In the table that follows, each of 7 point defects in crystals that contain zinc is listed with its change in volume per atom and distance to the site's neighbours, as calculated in VASP with r2SCAN.

| crystal | crystal structure | defect | change in volume (%) | mean distance to neighbours (Å) |
|---|---|---|---|---|
| ZnCu2GeSe2S2 | Pmn2_1 | 25% I | 7.93 | 2.767 |
| Zn5Cd3S8 | P3m1 | 4.17% Cl | 1.62 | 2.651 |
| Zn2BeS3 | P3m1 | 5.56% In | 1.68 | 2.548 |
| Mg4Zn3O7 | R3m | 25% Ag | 5.24 | 2.442 |
| ZnO | rock salt | 25% N | -0.40 | 2.136 |
| KZnF3 | cubic perovskite | 25% Ga | 3.23 | 2.059 |
| Zn2CdO3 | Cm | 25% Mn | 1.89 | 2.031 |

The change in volume per atom is largest for ZnCu2GeSe2S2 with 25% I, at 7.93 %, and smallest for ZnO with 25% N, at -0.40 %. In this set of crystals, knowing the change in volume per atom tells us little about the distance to the site's neighbours.